Calculated mean nearest-neighbour distance and band gap for crystals that contain strontium

For each of 18 crystals that contain strontium, the table gives the mean nearest-neighbour distance and band gap as calculated with SCAN in VASP. Whether each of these crystals can actually be made is not something these calculations show, and some exist only on paper.

| crystal | mean nearest-neighbour distance (Å) | band gap (eV) |
|---|---|---|
| SrTiO3 (P4mm) | 2.09 | 2.2 |
| SrRuO3 (I4/mcm) | 2.10 | 0.0 |
| Sr2ZnN2 (I4/mmm) | 2.11 | 1.1 |
| SrTi2SnO6 (P4/mmm) | 2.11 | 1.9 |
| SrTiO3 (cubic perovskite) | 2.11 | 2.3 |
| SrAlGeH (P3m1) | 2.12 | 0.9 |
| Sr3Hf2O7 (I4/mmm) | 2.18 | 4.2 |
| SrSnO3 (cubic perovskite) | 2.20 | 2.1 |
| SrHfO3 (P4mm) | 2.21 | 4.3 |
| SrHf2PbO6 (Fm-3m) | 2.22 | 3.5 |
| BaSrHf2O6 (P4/mmm) | 2.22 | 4.2 |
| SrCaZr2O6 (Fm-3m) | 2.23 | 3.9 |
| BaSrZrHfO6 (F-43m) | 2.24 | 4.0 |
| SrAuO2 (P4/mmm) | 2.26 | 0.0 |
| SrMg2InGe (I4mm) | 2.88 | 0.0 |
| SrBr2 (rutile) | 3.04 | 5.1 |
| Sr4Te3S (Pm-3m) | 3.28 | 2.3 |
| SrCd (CsCl type) | 3.47 | 0.0 |

I see no clear connection between the mean nearest-neighbour distance and the band gap of these crystals. The 5 crystals that contain hafnium have a mean band gap of 4.0 eV, the others a mean of 1.7 eV. The mean nearest-neighbour distance hardly differs between Sr3Hf2O7 (2.18 Å) and SrSnO3 (2.20 Å), while the band gap does: 4.2 eV against 2.1 eV.